## Crystals that contain zinc: minimum direct gap and formation energy

This table holds 12 crystals that contain zinc. Each row gives the minimum direct gap and formation energy, calculated with PBEsol in the unnamed code.

```
crystal      structure  minimum direct gap (eV)  formation energy (eV/atom)
Mg2ZnO3       P6_3/mmc                     2.49                      -2.275
MgZn2Se2S       Cmc2_1                     1.96                      -0.903
Zn5Se2S3            Cm                     1.62                      -0.759
Zn4TeSe2S        I-42m                     1.30                      -0.624
Y2ZnNiO6           R-3                     1.29                      -2.333
NaZn2AlTe4       I-42m                     1.23                      -0.462
Zn2CdTe3        P6_3mc                     0.85                      -0.371
MgZn2Cd2Te5        R3m                     0.78                      -0.457
ZnCdTe2           P3m1                     0.73                      -0.367
ZnCd2Se3            Cc                     0.66                      -0.597
Zn3CdTe3Se        P3m1                     0.22                      -0.411
Zn3P2             Ia-3                     0.22                      -0.145
```

A similar minimum direct gap does not mean a similar formation energy. Zn4TeSe2S has 1.30 eV and Y2ZnNiO6 has 1.29 eV, but the formation energy is -0.624 eV/atom for Zn4TeSe2S and -2.333 eV/atom for Y2ZnNiO6. The minimum direct gap and the formation energy tend to move in opposite directions. A larger minimum direct gap usually goes with a lower formation energy.

An exception is Zn2CdTe3 against ZnCd2Se3. Its minimum direct gap is larger (0.85 eV against 0.66 eV), yet its formation energy is higher (-0.371 eV/atom against -0.597 eV/atom). Another exception comes from MgZn2Se2S and Y2ZnNiO6. The minimum direct gap of MgZn2Se2S is 1.96 eV, and that of Y2ZnNiO6 is 1.29 eV. So MgZn2Se2S has the larger minimum direct gap. Still, its formation energy of -0.903 eV/atom is higher than the -2.333 eV/atom of Y2ZnNiO6.